Listed below are 13 crystals that contain yttrium together with their band gap, volume per atom and density, as calculated with WC in Quantum ESPRESSO 7.5. It should be kept in mind that the mean atomic mass follows from the formula alone and is not a computed result.

| crystal | mean atomic mass (u) | band gap (eV) | volume per atom (Å³) | density (g/cm³) |
|---|---|---|---|---|
| YAlO3 (cubic perovskite) | 33 | 2.8 | 10.0 | 5.4 |
| YCuO3 (cubic perovskite) | 40 | 0.0 | 10.5 | 6.4 |
| LaYAl2O6 (R32) | 38 | 4.5 | 10.5 | 6.0 |
| YAsO4 (I4_1/amd) | 38 | 3.7 | 13.2 | 4.8 |
| YAlCO (P6_3mc) | 36 | 1.4 | 13.2 | 4.5 |
| Y3HfN4 (Cmmm) | 63 | 0.0 | 13.4 | 7.7 |
| YScCO (P6_3mc) | 40 | 1.2 | 15.1 | 4.5 |
| YInCO (P6_3mc) | 58 | 1.1 | 15.4 | 6.2 |
| YAg3 (Fm-3m) | 103 | 0.0 | 19.6 | 8.7 |
| YGa2 (P6/mmm) | 76 | 0.0 | 20.3 | 6.2 |
| YNiSb (half-Heusler) | 90 | 0.3 | 20.6 | 7.2 |
| YSn3 (Cu3Au type) | 111 | 0.0 | 25.2 | 7.3 |
| YSb (rock salt) | 105 | 0.0 | 28.7 | 6.1 |

As a rule, crystals with a higher mean atomic mass tend to have a smaller band gap, though the tendency is not strict. Compare YNiSb with YCuO3. Although YNiSb has the higher mean atomic mass (90 u versus 40 u), its band gap of 0.3 eV is larger than that of YCuO3, which is 0.0 eV. The 3 crystals that contain aluminium have a mean band gap of 2.9 eV, the others one of 0.6 eV. Whether every crystal listed here can be made is not something these calculations can answer, and some are known only on paper.